**Crystals of space group Pmm2: bulk modulus and shear modulus**

This table covers 11 crystals of space group Pmm2. Their bulk modulus and shear modulus were calculated with PET-OMAD-S using UPET. Unlike the other columns, the mean atomic mass requires no calculation beyond the formula. Some of these crystals exist only on paper, and calculations like these do not tell whether all of them can be made.

```
crystal     mean atomic mass (u)  bulk modulus (GPa)  shear modulus (GPa)
Al4SbP2N                    38.2                84.6                44.50
Ti3NbSi8                    38.4               138.2                95.70
AlGaCu6                     59.7               132.3                48.71
AlCu6Ge                     60.1               132.1                50.43
Ta2NbVC4                    69.2               290.8               159.08
GaCu6Sn                     71.2               123.7                45.85
Ta5WN6                      97.7               325.9               198.26
ScAuTeS                    100.4                47.6                29.78
Ag5PdSn2                   110.4               105.8                32.58
AgPtMo2                    123.7               242.3                99.68
Pt2Ir2WMo3                 155.8               307.4               146.04
```

A higher bulk modulus goes, on the whole, with a higher shear modulus. AlGaCu6 runs against this tendency: its bulk modulus of 132.3 GPa is higher than that of AlCu6Ge (132.1 GPa), yet its shear modulus, 48.71 GPa, is lower than the 50.43 GPa of AlCu6Ge.